This entry collects density of states near the Fermi level, change in volume per atom and substitution energy of 16 boron-doped crystals that contain carbon, each obtained with PBEsol in the unnamed code.

```
crystal,crystal structure,defect,DOS within 0.4 eV of the Fermi level (states/eV per atom),change in volume (%),substitution energy (eV)
Ti6CN5,C2/m,"B-doped, cell of 24 atoms",0.351,1.41,2.778
Ti2GaC,P6_3/mmc,"B-doped, cell of 32 atoms",0.413,0.90,1.541
HfNbAlC,P-3m1,"B-doped, cell of 32 atoms",0.370,0.95,1.475
Sc2C,CdI2 type,"B-doped, cell of 27 atoms",0.848,1.54,1.416
ScTaC2,R-3m,"B-doped, cell of 28 atoms",0.194,0.79,1.139
NbSi4C5,Imm2,"B-doped, cell of 50 atoms",0.205,1.00,0.961
Hf3CN2,Immm,"B-doped, cell of 30 atoms",0.237,0.72,0.769
HfTa2C3,I4/mmm,"B-doped, cell of 30 atoms",0.294,0.58,0.734
TiTaC2,R-3m,"B-doped, cell of 28 atoms",0.287,0.66,0.505
MoSi5C6,Cm,"B-doped, cell of 36 atoms",0.218,0.66,0.298
TiTa3C4,Pm-3m,"B-doped, cell of 32 atoms",0.300,0.57,0.241
Ta2NbC3,Immm,"B-doped, cell of 30 atoms",0.327,0.54,0.093
Zr2W2C3,R3m,"B-doped, cell of 28 atoms",0.363,0.65,0.092
Mo6C5,C2/m,"B-doped, cell of 33 atoms",0.564,0.66,-0.579
Si3GeC,Cm,"B-doped, cell of 30 atoms",0.093,0.59,-0.737
GeSn2C,Pmn2_1,"B-doped, cell of 32 atoms",0.087,0.28,-1.229
```

B-doped Sc2C has the largest change in volume per atom in the table (1.54 %), and B-doped GeSn2C has the smallest change in volume per atom (0.28 %). Where the change in volume per atom is larger, the substitution energy is mostly higher too. The tendency does not hold for B-doped Mo6C5 and B-doped HfTa2C3. With a larger change in volume per atom (0.66 % against 0.58 %), B-doped Mo6C5 still has a lower substitution energy (-0.579 eV against 0.734 eV).

Defect energies are given for neutral defects, with atoms exchanged with the pure elements.